Calculations with PBE, carried out in Quantum ESPRESSO, provide the effective electron mass and band gap of the 12 crystals of space group C2 listed below. The mean atomic mass is not a calculated result. It follows directly from the chemical formula.

```
crystal,mean atomic mass (u),electron mass (mₑ),band gap (eV)
SiGe3S8,42,0.642,1.58
Sc4AlInN6,34,0.419,1.09
Si3Ge3N8,30,0.347,2.76
Al2B3Sb5,70,0.306,0.71
Na2AlGaSi4O12,22,0.448,4.65
Zr2GeO6,39,0.716,4.47
Ge4Se5S3,65,1.695,1.80
SiGe3Sn2N8,43,0.179,1.11
ZrSi2O6,27,0.643,5.18
Na2AlInSi4O12,25,0.453,4.23
HfSiSn2O8,48,0.743,3.30
Li4Cd2SiGeO8,30,0.452,2.66
```

The data indicate that mean atomic mass and band gap tend to move in opposite directions. A higher mean atomic mass is mostly accompanied by a smaller band gap. One exception is HfSiSn2O8, compared with Sc4AlInN6. Although the mean atomic mass of HfSiSn2O8 is higher (48 u against 34 u), its band gap (3.30 eV) is larger than that of Sc4AlInN6 (1.09 eV).